This table gives the density, bulk modulus, longitudinal speed of sound and minimum optical phonon frequency of 8 crystals that contain hafnium as calculated with SevenNet-l3i5 in SevenNet.

```
crystal     structure  density (g/cm³)  bulk modulus (GPa)  longitudinal speed of sound (km/s)  min. optical phonon at Γ (cm⁻¹)
ZrHfCN         P4/mmm              9.9                 256                                6.77                              155
Hf2TiO6          C222              4.0                  69                                4.75                               48
Zr2Hf4C3N3         Pm             10.9                 238                                6.21                               94
HfMoSiC           R3m              9.1                 185                                5.53                              132
SrHf2PbO6       Fm-3m              8.7                 164                                5.71                             -151
ZrHf3TiN5        Imm2             10.8                 257                                6.23                               94
Hf3Si3N8           R3              7.4                 157                                5.79                               82
HfTi2WSi4          Pm              7.7                 172                                5.77                              105
```

No crystal here exceeds ZrHf3TiN5 in bulk modulus, which reaches 257 GPa, and none falls below Hf2TiO6, which comes to 69 GPa. The bulk modulus and the density move mostly in the same direction: a higher bulk modulus usually goes with a higher density. ZrHfCN and Zr2Hf4C3N3 go against this tendency: ZrHfCN has the higher bulk modulus (256 GPa against 238 GPa), yet its density is lower, 9.9 g/cm³ against 10.9 g/cm³.

Some entries in the phonon table may be negative. These denote imaginary frequencies, and their presence shows that the structure, as set up here, is not stable.